**Computed effective hole mass, density and effective electron mass of crystals of three elements**

This memo covers 11 crystals of three elements. For each one the table gives effective hole mass, density and effective electron mass, as calculated with LDA in GPAW 26.7.0.

| crystal | structure | hole mass (mₑ) | density (g/cm³) | electron mass (mₑ) |
|---|---|---|---|---|
| LiHF2 | R-3m | 3.52 | 2.390 | 0.8 |
| HfSnO4 | Cmmm | 1.62 | 8.330 | 0.4 |
| Si2GeN4 | Pm | 1.17 | 3.996 | 0.4 |
| SnPbO3 | Amm2 | 0.88 | 9.362 | 0.3 |
| LiBiSe2 | R-3m | 0.60 | 6.840 | 0.2 |
| InAlN2 | P3m1 | 0.46 | 5.618 | 0.2 |
| HfPbO3 | cubic perovskite | 0.45 | 10.585 | 0.3 |
| NaSrP | P-62m | 0.29 | 3.287 | 0.2 |
| MgCd2Te3 | P3m1 | 0.20 | 5.394 | 0.1 |
| GaInP2 | Pmc2_1 | 0.20 | 4.603 | 0.1 |
| Ga2HgTe4 | I-4 | 0.14 | 6.698 | 0.3 |

The density is highest for HfPbO3, at 10.585 g/cm³, and lowest for LiHF2, at 2.390 g/cm³. Knowing the effective hole mass of a crystal here tells you little about its density. If we split the table, the 3 crystals that contain oxygen come to 9.426 g/cm³ on average for density, and the remaining ones to 4.853 g/cm³.